Surface energy, band gap and electron affinity for a set of films with (001) faces that contain phosphorus

For each of 13 films with (001) faces that contain phosphorus, surface energy, band gap and electron affinity are given. These were obtained with PBEsol, run in VASP 6.6.1.

```
crystal	crystal structure	film	surface energy (J/m²)	band gap (eV)	electron affinity (eV)
NaPF6(001)	Fm-3m	3.9 Å	0.1	7.170	1.95
Na3PS4(001)	I-43m	6.9 Å	0.3	2.675	3.27
BiPO4(001)	Cmcm	14.4 Å	0.4	3.762	3.51
Cd2P3I(001)	C2/c	3.7 Å	0.4	1.225	3.69
Ba5P4(001)	Pnma	8.4 Å	0.4	0.865	1.33
Na3AlP2(001)	Ibam	9.0 Å	0.6	1.025	2.95
ZnP2(001)	P4_32_12	13.8 Å	0.6	1.422	3.61
Ga2AsP(001)	C2/m	6.7 Å	0.7	0.565	4.45
AlSiP3(001)	Pnma	9.1 Å	0.8	0.238	4.92
AgP2(001)	P2_1/c	14.2 Å	1.1	0.236	4.99
NiP2(001)	Pa-3	5.4 Å	1.1	0.176	4.82
PtP2(001)	Pa-3	5.7 Å	1.4	0.503	4.93
RuP4(001)	P-1	18.6 Å	1.7	0.373	4.71
```

Where the electron affinity is larger, the surface energy is usually higher as well. The trend is not followed by Cd2P3I(001) and Na3AlP2(001). The electron affinity of Cd2P3I(001) is larger (3.69 eV, against 2.95 eV for Na3AlP2(001)), while the surface energy of Cd2P3I(001), at 0.4 J/m², is lower than the 0.6 J/m² of Na3AlP2(001). The electron affinity ranges from 1.33 eV for Ba5P4(001) to 4.99 eV for AgP2(001). Averaged over the 3 crystals that contain sodium, the electron affinity is 2.72 eV. Over the remaining crystals it is 4.10 eV.